The 8 crystals that contain calcium below are listed with their density and band gap, computed by r2SCAN+rVV10 in the unnamed code.

\begin{tabular}{lrr}
\hline
crystal & density (g/cm³) & band gap (eV) \\
\hline
SrCaHfSnO6 (Pmmm) & 6.47 & 4.41 \\
Ca2SnO4 (Pbam) & 4.84 & 3.51 \\
Ca2ZrTiO6 (I4/m) & 4.34 & 3.37 \\
CaCo2O4 (Pmmn) & 4.99 & 1.77 \\
Ca3Ga8 (Immm) & 4.89 & 0.00 \\
BaCaSi4 (P-3m1) & 3.48 & 0.00 \\
CaPd5Se (P4/mmm) & 9.17 & 0.00 \\
Ca2Bi2Te5 (P-3m1) & 5.96 & 0.00 \\
\hline
\end{tabular}

Similar density does not imply similar band gap: Ca2SnO4 and Ca3Ga8 have values of density of 4.84 g/cm³ and 4.89 g/cm³, yet values of band gap of 3.51 eV and 0.00 eV. The data show no systematic dependence of band gap on density.